The table below lists the surface energy and work function of 8 films that contain silicon. All values were calculated with r2SCAN+D3(BJ) in the unnamed code.

```
crystal	crystal structure	film	surface energy (J/m²)	work function (eV)
MoSi2(11-20)	P6_222	8.4 Å	2.7	4.34
WSi2(0001)	P6_422	11.1 Å	2.5	4.20
VSi2(0001)	P6_422	10.6 Å	2.8	4.14
W2MoSi6(001)	C222	13.2 Å	2.6	4.19
Zr2SiGe(100)	Pmn2_1	11.5 Å	2.0	3.48
ZrTiSi2(010)	Pmn2_1	20.1 Å	2.9	2.51
SrSi2(001)	P4_132	6.6 Å	1.1	3.44
TiSi2(010)	Fddd	10.2 Å	2.4	4.68
```

The surface energy ranges from 1.1 J/m² for SrSi2(001) to 2.9 J/m² for ZrTiSi2(010). Sorting the crystals by surface energy leaves their work functions without a recognizable pattern.